Films with (10-10) faces: electron affinity, band gap and ionisation energy

In the following table I have gathered the electron affinity, band gap and ionisation energy of 17 films with (10-10) faces, which were obtained from PBEsol calculations carried out in VASP.

```
crystal             crystal structure                     film  electron affinity (eV)  band gap (eV)  ionisation energy (eV)
Sr2MgH6(10-10)                      –    9 Å, H at the surface                    1.24          1.537                   2.776
BeO(10-10)                   wurtzite                   11.7 Å                    1.33          5.772                   7.098
LaYO3(10-10)                      R32                    6.9 Å                    1.61          2.821                   4.434
MgO(10-10)                   wurtzite                    8.6 Å                    2.63          2.863                   5.495
Sc2AlGa3N6(10-10)                P31m                    4.9 Å                    2.79          1.492                   4.286
ZnTe(10-10)                  wurtzite                   14.8 Å                    3.58          1.564                   5.143
Pb4SeS3(10-10)                   R-3m                    3.6 Å                    3.74          0.754                   4.493
NaLaTe2(10-10)                   R-3m                    4.0 Å                    3.89          0.572                   4.460
Sn(10-10)                    P6_3/mmc          8.0 Å, H-capped                    3.94          0.608                   4.549
Ga3SbAs2(10-10)                     –  10 Å, Sb at the surface                    3.95          0.202                   4.157
Zn6As3BrCl2(10-10)               P31m                    6.2 Å                    3.96          1.433                   5.395
ZnSe(10-10)                  wurtzite                   13.8 Å                    4.06          1.595                   5.652
Mg2Zn3SnO6(10-10)                   –  10 Å, Sn at the surface                    4.21          1.113                   5.324
AlGa3In2N6(10-10)                P31m                    9.9 Å                    4.25          1.212                   5.457
TiSiC2(10-10)                  P6_3mc                   14.0 Å                    4.38          0.514                   4.896
BP(10-10)                    wurtzite                   11.0 Å                    4.54          0.451                   4.990
GaInCu2O4(10-10)                P-3m1                    8.2 Å                    4.69          0.390                   5.083
```

Of all the crystals in the table, BeO(10-10) has the largest band gap at 5.772 eV, while Ga3SbAs2(10-10) has the smallest band gap at 0.202 eV. There is a tendency in the table for a larger electron affinity to go together with a smaller band gap, even if not every crystal fits it. Not all crystals fit this pattern, as the case of ZnSe(10-10) and Pb4SeS3(10-10) shows: the electron affinity of ZnSe(10-10) is larger (4.06 eV against 3.74 eV), while its band gap is larger (1.595 eV against 0.754 eV). If the table is split into the 5 crystals that contain oxygen and the others, the mean band gap is 2.592 eV for the first group and 0.994 eV for the second.